Below you will find 12 point defects in crystals that contain tellurium. Their gap between filled and empty levels and outward shift of the neighbours were calculated with PBE+D3(BJ), and GPAW 26.7.0 was the program used.

| crystal | crystal structure | defect | gap between filled and empty levels (eV) | mean outward shift of neighbours (Å) |
|---|---|---|---|---|
| W3MoTe2Se6 | Pm | Se-on-Te antisite (next to 2 Mo and 1 W), cell of 24 atoms | 0.775 | -0.038 |
| Ga6TeSe5 | Cm | Te-on-Se antisite (site 5 of 5), cell of 36 atoms | 0.680 | 0.068 |
| W2Mo2TeS7 | P3m1 | W vacancy (site 1 of 2), cell of 35 atoms | 0.371 | 0.001 |
| GaIn3TeSe3 | P3m1 | In-on-Ga antisite, cell of 32 atoms | 0.310 | 0.119 |
| Ga4TeSe3 | P3m1 | Se vacancy (site 1 of 3), cell of 31 atoms | 0.073 | -0.162 |
| Ga5In3Te3Se5 | P3m1 | In-on-Ga antisite (site 2 of 5), cell of 48 atoms | 0.041 | 0.142 |
| Ga2TeSe | P3m1 | Ga-on-Te antisite (site 2 of 2), cell of 32 atoms | 0.000 | -0.296 |
| Te | P3_121 | Te vacancy, cell of 26 atoms | 0.000 | -0.220 |
| Sb2Te3 | R-3m | Sb vacancy, cell of 34 atoms | 0.000 | -0.073 |
| WMoTeS3 | P3m1 | Te-on-Mo antisite (next to 3 S and 3 Te), cell of 36 atoms | 0.000 | 0.226 |
| MoTeS | P3m1 | Mo vacancy (site 2 of 4), cell of 35 atoms | 0.000 | 0.171 |
| Mo2TeSeS2 | P3m1 | Te vacancy, cell of 23 atoms | 0.000 | -0.055 |

The largest outward shift of the neighbours belongs to the Te-on-Mo antisite in WMoTeS3, at 0.226 Å. At the other end sits the Ga-on-Te antisite in Ga2TeSe, whose outward shift of the neighbours of -0.296 Å is the smallest in the table. In this set of crystals, the gap between filled and empty levels does not tell us much about the outward shift of the neighbours. The two show no clear connection.